The following table gives calculated values of elastic constant C12 and minimum optical phonon frequency for 18 crystals of the Cu3Au type. The calculations were carried out in GPAW at the PBE level. The column giving the mean atomic mass is determined by the formula of each crystal rather than by the calculations.

| crystal | C12 (GPa) | min. optical phonon at Γ (cm⁻¹) | mean atomic mass (u) |
|---|---|---|---|
| Li3Cu | 23 | 184 | 21 |
| LaPb3 | 38 | 55 | 190 |
| LaSn3 | 43 | 53 | 124 |
| Ag3Hg | 74 | 76 | 131 |
| InAg3 | 74 | 85 | 110 |
| Ag3Au | 92 | 93 | 130 |
| Fe3Sb | 100 | 117 | 72 |
| Cu3Au | 122 | 113 | 97 |
| TaAg3 | 123 | 64 | 126 |
| Cu3Pd | 128 | 141 | 74 |
| NiCu3 | 137 | 171 | 62 |
| VPd3 | 144 | 133 | 93 |
| Cu3Pt | 146 | 133 | 96 |
| ScPt3 | 153 | 116 | 158 |
| Fe3Ge | 155 | 168 | 60 |
| TaCo3 | 182 | 167 | 89 |
| ZrIr3 | 202 | 133 | 167 |
| TaIr3 | 222 | 124 | 189 |

As a rule, though not without exceptions, the crystals with a higher mean atomic mass are those with a lower minimum optical phonon frequency. One pair that departs from this trend is ZrIr3 and InAg3. Although the mean atomic mass of ZrIr3 is higher (167 u compared with 110 u), its minimum optical phonon frequency of 133 cm⁻¹ is higher than the 85 cm⁻¹ found for InAg3. The calculated minimum optical phonon frequency reaches its largest value for Li3Cu, namely 184 cm⁻¹, and its smallest for LaSn3, namely 53 cm⁻¹.